### The distance to the site's neighbours and maximum gap near the Fermi level of point defects in crystals that contain arsenic

Here are the distance to the site's neighbours and maximum gap near the Fermi level I calculated for 9 point defects in crystals that contain arsenic, using PBE as implemented in GPAW 26.7.0.

```
crystal    crystal structure                      defect  mean distance to neighbours (Å)  max. gap near the Fermi level (eV)
LiGaAsI                  R3m                      25% Cd                            2.846                                0.45
Al3Ga5As8               P3m1  Si-doped, cell of 48 atoms                            2.443                                0.23
Cd2As2O7                C2/m  Cl-doped, cell of 33 atoms                            2.850                                1.35
LiBeAs                P4/nmm  Sn-doped, cell of 24 atoms                            2.517                                0.47
AlAs                wurtzite  Sn-doped, cell of 36 atoms                            2.632                                1.13
RuAs2                   Pnnm  Rh-doped, cell of 24 atoms                            2.503                                0.27
Al2AsP                  P3m1  Te-doped, cell of 36 atoms                            2.688                                1.70
Zr2Fe2AsI                R3m  Ge-doped, cell of 24 atoms                            2.782                                0.56
AlGaSbAs                P3m1                      25% Si                            2.446                                0.36
```

The maximum gap near the Fermi level and the distance to the site's neighbours broadly go together here, so that a larger maximum gap near the Fermi level usually comes with a larger distance to the site's neighbours. Not every pair fits, though. Sn-doped AlAs has a maximum gap near the Fermi level of 1.13 eV and LiGaAsI with 25% Cd one of 0.45 eV, so Sn-doped AlAs is the one with the larger maximum gap near the Fermi level, and still its distance to the site's neighbours of 2.632 Å is smaller than the 2.846 Å of LiGaAsI with 25% Cd.